# Maximum gap near the Fermi level and defect formation energy for point defects in crystals that contain niobium: calculated values

The table below lists maximum gap near the Fermi level and defect formation energy for 7 point defects in crystals that contain niobium, all calculated with PBE in ABINIT 10.8.3.

```json
[
  {"crystal": "NbAlPb2O6", "crystal structure": "P4/mmm", "defect": "O vacancy (next to 2 Al), cell of 29 atoms", "max. gap near the Fermi level (eV)": 1.3, "defect formation energy (eV)": 4.57},
  {"crystal": "NbSbO5", "crystal structure": "Cc", "defect": "O vacancy (next to 1 Nb and 2 Sb), cell of 27 atoms", "max. gap near the Fermi level (eV)": 1.4, "defect formation energy (eV)": 2.68},
  {"crystal": "NbPO5", "crystal structure": "P4/nmm", "defect": "Nb vacancy, cell of 27 atoms", "max. gap near the Fermi level (eV)": 2.5, "defect formation energy (eV)": 17.94},
  {"crystal": "TaNbB2O8", "crystal structure": "I-4m2", "defect": "Ta-on-Nb antisite, cell of 48 atoms", "max. gap near the Fermi level (eV)": 3.0, "defect formation energy (eV)": -0.77},
  {"crystal": "NaLiNb2O6", "crystal structure": "R3", "defect": "Li-on-Nb antisite (site 2 of 2), cell of 40 atoms", "max. gap near the Fermi level (eV)": 3.0, "defect formation energy (eV)": 12.32},
  {"crystal": "LiNbO3", "crystal structure": "R3c", "defect": "Li interstitial, cell of 41 atoms", "max. gap near the Fermi level (eV)": 3.0, "defect formation energy (eV)": -0.49},
  {"crystal": "Li2TaNbO6", "crystal structure": "R3", "defect": "Li-on-Ta antisite, cell of 40 atoms", "max. gap near the Fermi level (eV)": 3.4, "defect formation energy (eV)": 13.29}
]
```

Of all entries, the Nb vacancy in NbPO5 has the highest defect formation energy, at 17.94 eV, and the Ta-on-Nb antisite in TaNbB2O8 the lowest, at -0.77 eV. Sorting the table by maximum gap near the Fermi level does not bring the defect formation energy into any clear order.

Defect energies here are for neutral defects, with atoms taken from or given to the pure elements.